Calculated here with PBE in CP2K: volume per atom and density of 15 crystals of three elements, one row per crystal. Usually PBE slightly overestimates volumes compared with measurement, so the densities come out slightly low.

```
crystal     structure  volume per atom (Å³)  density (g/cm³)
ZrTiS4          I-4m2                  22.3              3.3
KTlCl2          P-3m1                  33.8              3.9
GeSn3F8            C2                  18.9              4.2
NbSiC2            R3m                  12.4              4.8
NiPdSi4          R-3m                  15.0              5.1
Zn4SeS3          Cmmm                  17.4              5.2
GaBSb2          P-4m2                  24.1              5.6
TiPdSi2        Pmn2_1                  14.7              6.0
YGaN2          P4/mmm                  13.0              6.0
SnPb4S5        I4/mmm                  27.2              6.8
NiIrSi4          R-3m                  14.5              6.9
LaNiAg          P-62m                  21.5              7.9
MgPtSb   half-Heusler                  21.8              8.7
TaNbAg2        P4/mmm                  17.7             11.5
InPt5Pb        P4/mmm                  18.9             16.3
```

Plotted against each other, density and volume per atom scatter without a clear trend in this set. For reference: density equals mean atomic mass over volume per atom, and with u and Å³ a factor of 1.6605 converts the result to g/cm³.